Calculated band gap and effective hole mass of crystals that contain sulfur

Using VASP at the r2SCAN level, the band gap and effective hole mass were obtained for 11 crystals that contain sulfur. They are listed below. The geometries used here come from relaxations with PBEsol. The mean atomic mass is not a calculated result. It follows from the formula.

| crystal | band gap (eV) | hole mass (mₑ) | mean atomic mass (u) |
|---|---|---|---|
| Ge5Te4S (Cm) | 0.47 | 0.056 | 90.6 |
| Mg8Hg4TeSe4S7 (P3m1) | 1.09 | 0.314 | 69.4 |
| Ge3PbS4 (Cm) | 0.67 | 0.327 | 69.2 |
| MgCd3Se2S2 (Amm2) | 1.69 | 0.371 | 72.9 |
| GaInSeS (Pm) | 1.14 | 0.452 | 73.9 |
| Ga2Tl2SeS3 (Pma2) | 0.85 | 0.582 | 90.4 |
| BaHfS3 (cubic perovskite) | 0.97 | 0.589 | 82.4 |
| Mg6Te3Se2S (Pm) | 2.53 | 0.699 | 59.9 |
| Mg2ZnCdS4 (Pm) | 2.95 | 0.743 | 44.3 |
| Sb2SeSI2 (Pmn2_1) | 1.42 | 0.745 | 101.4 |
| Li5AgSO2 (P4/mmm) | 2.81 | 1.157 | 23.0 |

At 1.157 mₑ, the effective hole mass of Li5AgSO2 is the largest in the table. That of Ge5Te4S, 0.056 mₑ, is the smallest. Where the band gap is larger, the effective hole mass is mostly larger too. Compare MgCd3Se2S2 with BaHfS3: the band gap is 1.69 eV and 0.97 eV respectively, so MgCd3Se2S2 has the larger band gap, yet its effective hole mass is smaller (0.371 mₑ against 0.589 mₑ).

Whether each of these crystals can be made is not something such calculations reveal, and some are known only on paper.